Shear modulus, formation energy, elastic constant C44 and elastic constant C11 computed for crystals that contain scandium

The shear modulus, formation energy, elastic constant C44 and elastic constant C11 given below for 11 crystals that contain scandium come from calculations with PET-OMAD-S in UPET.

\begin{tabular}{lrrrr}
\hline
crystal & shear modulus (GPa) & formation energy (eV/atom) & C44 (GPa) & C11 (GPa) \\
\hline
ScTi6W (P-6m2) & 39.68 & 0.1148 & 32 & 176.65 \\
ScGaAg2 (Heusler) & 16.24 & -0.3312 & 47 & 97.13 \\
La2Sc2Si3 (P-6m2) & 3.27 & -0.3482 & 1 & 62.67 \\
Sc2ZnCuSi4 (P-4m2) & 66.47 & -0.4761 & 85 & 180.78 \\
LaScPb (I4/mmm) & 20.30 & -0.4894 & 8 & 100.51 \\
NaSc2AgTe4 (P4/mmm) & 25.29 & -0.8354 & 15 & 111.70 \\
Sc3C2Cl (P-3m1) & 71.12 & -1.0721 & 57 & 229.54 \\
ScAl2N3 (P3m1) & 74.43 & -1.4804 & 49 & 300.75 \\
YSc3P4 (R-3m) & 62.34 & -1.5717 & 82 & 168.61 \\
YScN2 (R3m) & 36.77 & -1.6178 & 31 & 183.97 \\
YSc2N3 (I4/mmm) & 145.64 & -1.9648 & 143 & 377.76 \\
\hline
\end{tabular}

The formation energy and the elastic constant C11 broadly move in opposite directions: a higher formation energy usually comes with a lower elastic constant C11. ScTi6W and LaScPb run against this tendency. Although the formation energy of ScTi6W is higher, 0.1148 eV/atom as against -0.4894 eV/atom, its elastic constant C11 (176.65 GPa) is higher than that of LaScPb (100.51 GPa).

Sc2ZnCuSi4 and NaSc2AgTe4 also go against the tendency: Sc2ZnCuSi4 has the higher formation energy (-0.4761 eV/atom against -0.8354 eV/atom), yet its elastic constant C11 is higher than that of NaSc2AgTe4 (180.78 GPa against 111.70 GPa). Across the table, the formation energy ranges from -1.9648 eV/atom for YSc2N3 to 0.1148 eV/atom for ScTi6W. The mean formation energy is -1.7181 eV/atom among the 3 crystals that contain yttrium and -0.6148 eV/atom among those that do not.